The table lists density, shear modulus and longitudinal speed of sound for 6 crystals that contain oxygen. All values were calculated with LDA in CP2K 2026.2.

\begin{tabular}{lrrrr}
\hline
crystal & structure & density (g/cm³) & shear modulus (GPa) & longitudinal speed of sound (km/s) \\
\hline
SiO2 & R32 & 2.141 & 22.13 & 6.435 \\
Y2VAsO8 & I-4m2 & 4.708 & 55.89 & 6.946 \\
BPO4 & I-4 & 2.887 & 62.21 & 7.085 \\
Ga2InBiO6 & P-3m1 & 7.569 & 64.52 & 5.940 \\
YGaO3 & R3c & 6.260 & 73.24 & 6.425 \\
SnO2 & Pa-3 & 7.743 & 117.08 & 6.914 \\
\hline
\end{tabular}

The density is highest for SnO2 (7.743 g/cm³). It is lowest for SiO2 (2.141 g/cm³). The shear modulus and the density tend to rise together in this table. One exception is BPO4. Its shear modulus of 62.21 GPa exceeds the 55.89 GPa of Y2VAsO8. Its density, 2.887 g/cm³, is nevertheless lower than the 4.708 g/cm³ of Y2VAsO8. Measured volumes are usually a little larger than those from LDA. Densities from LDA are thus slightly high.